This data set lists the elastic constant C12, minimum direct gap and Poisson's ratio of 8 crystals of three elements. All values were calculated with r2SCAN in GPAW.

| crystal | C12 (GPa) | minimum direct gap (eV) | Poisson's ratio |
|---|---|---|---|
| NaGaS2 (I-42d) | 30.47 | 3.2 | 0.36 |
| Si2SnC3 (P6_3mc) | 98.31 | 2.9 | 0.20 |
| BaLi2Se2 (I4/mmm) | 8.63 | 2.1 | 0.25 |
| NaLi5Sb2 (P3m1) | 14.00 | 1.9 | 0.19 |
| Si2PbC3 (P6_3mc) | 88.58 | 1.3 | 0.21 |
| GaInS3 (R3c) | 83.01 | 0.9 | 0.36 |
| NaAlGe (half-Heusler) | 19.09 | 0.6 | 0.21 |
| NaSnSb (P6_3mc) | 15.80 | 0.6 | 0.25 |

Of the crystals listed, BaLi2Se2 has the lowest elastic constant C12 (8.63 GPa) and Si2SnC3 the highest (98.31 GPa). Within this table, elastic constant C12 and minimum direct gap show no clear relationship. Taking only the 4 crystals that contain sodium, the mean elastic constant C12 comes to 19.84 GPa. The other crystals give a mean of 69.63 GPa.